### Table of band gap, ionisation energy and electron affinity for films that contain sulfur

The following table holds calculated values. It gives the band gap, ionisation energy and electron affinity for 12 films that contain sulfur. The calculations used HSE06 in VASP. The crystal structures had been relaxed beforehand with a different method, r2SCAN.

```
crystal             crystal structure    film  band gap (eV)  ionisation energy (eV)  electron affinity (eV)
ZnCd2Hg3Te3S3(010)                 Cm  19.5 Å           0.89                    5.68                   4.790
PtS(101)                     P4_2/mmc  15.1 Å           1.38                    6.13                   4.750
HgS(110)                  zinc blende   8.3 Å           1.56                    6.13                   4.566
Zr2HfS6(11-20)                  P-3m1   4.7 Å           1.18                    5.66                   4.489
Pb2TeS(11-20)                    R-3m   6.5 Å           0.24                    4.60                   4.358
CdHgSeS(11-20)                   P3m1   8.5 Å           2.07                    6.31                   4.239
Cd3SeS2(010)                     Imm2  12.6 Å           2.23                    6.37                   4.143
Sn2Pb3Se4S(11-20)                 R3m   6.4 Å           0.91                    4.68                   3.764
Pb3Se2S(001)                     Immm  12.8 Å           1.49                    5.03                   3.545
MnZnS2(11-20)                    P3m1   5.8 Å           2.79                    6.06                   3.267
InCdSbS(11-20)                    R3m   4.4 Å           2.64                    5.78                   3.147
Cu2S(001)                    P4_32_12   5.2 Å           2.24                    5.29                   3.051
```

Where the electron affinity is larger, the band gap is usually smaller. Compare HgS(110) with Sn2Pb3Se4S(11-20). The electron affinity is larger for HgS(110) (4.566 eV against 3.764 eV). The band gap is larger for HgS(110) (1.56 eV against 0.91 eV). This runs against the tendency. PtS(101) and Pb2TeS(11-20) form another exception. PtS(101) has the larger electron affinity, at 4.750 eV against 4.358 eV. Yet its band gap is larger, at 1.38 eV against 0.24 eV. 3 crystals in the table contain mercury. Their mean electron affinity is 4.532 eV. The mean for the other crystals is 3.835 eV.